**Films with (010) faces: computed mean nearest-neighbour distance and surface energy**

The table below lists the mean nearest-neighbour distance and surface energy of 8 films with (010) faces, calculated with rigid-ion Morse in LAMMPS.

```
crystal         crystal structure    film  mean nearest-neighbour distance (Å)  surface energy (J/m²)
MgZnO2(010)                Pmc2_1  16.8 Å                                1.952                    1.2
SrCa4O5(010)                 C2/m   5.1 Å                                2.372                    1.4
Sc2TiSiO7(010)                 Cm   8.8 Å                                1.752                    1.5
ZrTiO4(010)              P2_12_12  12.8 Å                                1.942                    1.9
Mg2ZnO3(010)                 C2/m   9.1 Å                                2.043                    2.0
SiGeO4(010)              P2_12_12   7.0 Å                                1.694                    2.0
ZrO2(010)                  Pca2_1  10.1 Å                                2.081                    2.8
MgZn3O4(010)                 Amm2   3.9 Å                                1.900                    3.0
```

Of all entries, MgZn3O4(010) has the highest surface energy, at 3.0 J/m², while MgZnO2(010) has the lowest surface energy, at 1.2 J/m². No clear relation between surface energy and mean nearest-neighbour distance is seen in this table.